Shear modulus, volume per atom and minimum optical phonon frequency for a set of crystals of space group P6/mmm

The shear modulus, volume per atom and minimum optical phonon frequency of 18 crystals of space group P6/mmm were computed with UPET 0.3.1, using PET-OMAD-S, and are shown in the following table.

```
crystal	shear modulus (GPa)	volume per atom (Å³)	min. optical phonon at Γ (cm⁻¹)
VB2	234	7.66	459.80
AlB2	105	8.46	291.20
TaMo2B6	170	8.75	89.54
TaAl2	57	15.94	84.99
CaZn5	40	16.69	79.15
NaSb3O9	61	14.43	74.58
BaPd5	47	18.78	63.55
LaAg3Si2	24	18.95	51.05
LaHg2	25	25.12	44.37
BaSrGa10	15	21.28	38.91
BaSrCd10	24	24.72	38.19
ScH2Cl	30	13.06	26.32
SrGa2Au3	27	19.99	25.81
LiZn2	31	14.27	-37.64
RbIn3Se2	5	28.68	-50.05
ZnBe5	88	9.20	-76.63
WSe3	27	31.45	-89.27
WS3	38	26.99	-116.48
```

Of the crystals in the table, VB2 has the highest shear modulus (234 GPa) and RbIn3Se2 the lowest (5 GPa). Crystals with a larger volume per atom mostly have a lower shear modulus.

The tendency does not hold for WS3 and LaAg3Si2. With 26.99 Å³ against 18.95 Å³, WS3 has the larger volume per atom, but with 38 GPa against 24 GPa, its shear modulus is higher. WSe3 and BaSrGa10 form a further exception. Of the two, WSe3 has the larger volume per atom, 31.45 Å³ versus 21.28 Å³ for BaSrGa10. Its shear modulus, however, is higher: 27 GPa for WSe3 and 15 GPa for BaSrGa10. The table lists the phonon frequencies. A value below zero should be understood as an imaginary frequency, which shows that this form of the structure is not stable.